Point defects in crystals that contain bromine: calculated defect formation energy, maximum shift of a host atom, maximum gap near the Fermi level and outward shift of the neighbours

The table below lists the defect formation energy, maximum shift of a host atom, maximum gap near the Fermi level and outward shift of the neighbours of 10 point defects in crystals that contain bromine, all of which were calculated with PBE+D3(BJ) in VASP.

| crystal | crystal structure | defect | defect formation energy (eV) | max. shift of a host atom (Å) | max. gap near the Fermi level (eV) | mean outward shift of neighbours (Å) |
|---|---|---|---|---|---|---|
| BeBr2 | Ibam | Br vacancy, cell of 29 atoms | 2.15 | 0.34 | 2.11 | 0.010 |
| Hf2BrN2Cl | R3m | Br vacancy, cell of 23 atoms | 3.61 | 0.07 | 2.03 | 0.003 |
| BiSBr | Pnma | S vacancy, cell of 23 atoms | 1.74 | 0.50 | 1.45 | -0.194 |
| Sb4S4I3Br | Pm | S vacancy (site 3 of 4), cell of 23 atoms | 1.64 | 0.49 | 1.42 | -0.147 |
| SbSBr | Pnma | S-on-Br antisite, cell of 24 atoms | 1.89 | 0.18 | 1.40 | -0.176 |
| ZrBrN | Pmmn | N vacancy, cell of 23 atoms | 3.75 | 0.12 | 1.36 | 0.056 |
| SbSeBr | Pnma | Br-on-Se antisite, cell of 24 atoms | 0.43 | 0.37 | 1.18 | 0.158 |
| TiBrN | Pmmn | Ti vacancy, cell of 23 atoms | 10.72 | 0.20 | 1.17 | 0.112 |
| Ti2BrN2Cl | R3m | Ti vacancy (site 2 of 2), cell of 23 atoms | 10.38 | 0.19 | 0.94 | 0.152 |
| TiPBr | P3m1 | Ti-on-P antisite, cell of 27 atoms | 1.26 | 0.22 | 0.33 | 0.181 |

There is a general tendency for the outward shift of the neighbours to be smaller where the maximum gap near the Fermi level is larger, even if not every crystal follows it. The comparison between the Br vacancy in BeBr2 and the S-on-Br antisite in SbSBr runs the other way. Although the maximum gap near the Fermi level of the Br vacancy in BeBr2 is larger, at 2.11 eV against 1.40 eV, its outward shift of the neighbours is larger, at 0.010 Å against -0.176 Å.

All defects considered here are neutral, with energies given for atoms exchanged with the pure elements.